For 9 crystals that contain zirconium, the minimum direct gap and effective electron mass given below were obtained from PBE calculations performed with VASP 6.6.1. All structures used here were relaxed beforehand with PBEsol. The mean atomic mass was obtained from the formula and not from the calculations.

```
crystal             minimum direct gap (eV)  electron mass (mₑ)  mean atomic mass (u)
Zr2HfSnSe8 (I-4)                       0.64               0.566                    93
BaSc2ZrO6 (P4/mmm)                     1.37               0.775                    41
ZrWO5 (I4mm)                           1.43               0.441                    51
ZrSi2N4 (R3m)                          2.23               0.847                    29
ZrSnPb2O6 (P4/mmm)                     2.47               0.281                    72
ZrTiO4 (I4_1/a)                        3.28               1.998                    34
Ba3ZrHf2O9 (P-3m1)                     3.66               0.475                    67
ZrHf3O8 (C222)                         4.34               0.624                    63
ZrHfO4 (I-4m2)                         4.35               0.644                    56
```

Crystals with a higher mean atomic mass tend to have a smaller effective electron mass. Not all crystals follow this pattern. The mean atomic mass is higher for Zr2HfSnSe8 (93 u) than for ZrWO5 (51 u), whereas the effective electron mass of Zr2HfSnSe8 (0.566 mₑ) is larger than that of ZrWO5 (0.441 mₑ). The effective electron mass is largest for ZrTiO4 (1.998 mₑ) and smallest for ZrSnPb2O6 (0.281 mₑ).